Electron affinity, surface energy and minimum direct gap for a set of films with (100) faces that contain phosphorus

Below are 16 films with (100) faces that contain phosphorus with their electron affinity, surface energy and minimum direct gap. The values come from PBE calculations run in VASP.

| crystal | crystal structure | film | electron affinity (eV) | surface energy (J/m²) | minimum direct gap (eV) |
|---|---|---|---|---|---|
| Al6Sb2AsP3(100) | C2 | 6.1 Å | 4.91 | 0.7 | 0.6 |
| Al3Ga2As2P3(100) | Imm2 | 5.9 Å | 4.99 | 0.8 | 0.7 |
| Al2Ga3P5(100) | I-4m2 | 5.8 Å | 5.01 | 0.9 | 0.7 |
| Al2GaP2N(100) | I-4m2 | 7.3 Å | 4.13 | 0.8 | 0.8 |
| Ga3As2P(100) | Imm2 | 6.0 Å | 4.74 | 0.7 | 0.9 |
| In5SbAs2P2(100) | Imm2 | 8.7 Å | 4.02 | 0.4 | 0.9 |
| GaIn2As2P(100) | Imm2 | 6.3 Å | 4.46 | 0.5 | 1.0 |
| In5As2P3(100) | Imm2 | 8.6 Å | 4.04 | 0.5 | 1.0 |
| Al3Sb2P(100) | I-4m2 | 4.2 Å | 3.82 | 0.5 | 1.2 |
| GaIn2P3(100) | I-4m2 | 8.2 Å | 3.96 | 0.6 | 1.2 |
| Al2GaAs2P(100) | Imm2 | 8.0 Å | 4.14 | 0.7 | 1.5 |
| Ga2AsP(100) | C2/m | 6.6 Å | 3.87 | 0.6 | 1.6 |
| LiBeP(100) | P4/nmm | 3.6 Å | 2.27 | 0.6 | 1.8 |
| Al4GaAs2P3(100) | Imm2 | 4.0 Å | 3.67 | 0.6 | 2.1 |
| Li3PS4(100) | I-42m | 5.6 Å | 3.04 | 0.4 | 2.7 |
| ScPO4(100) | I-4 | 11.4 Å | 3.84 | 0.8 | 2.7 |

The electron affinity mostly runs against the minimum direct gap. A larger minimum direct gap usually comes with a smaller electron affinity. Al2GaAs2P(100) and In5SbAs2P2(100) go against this. Although Al2GaAs2P(100) has the larger minimum direct gap of the two (1.5 eV and 0.9 eV), its electron affinity of 4.14 eV is larger than the 4.02 eV of In5SbAs2P2(100).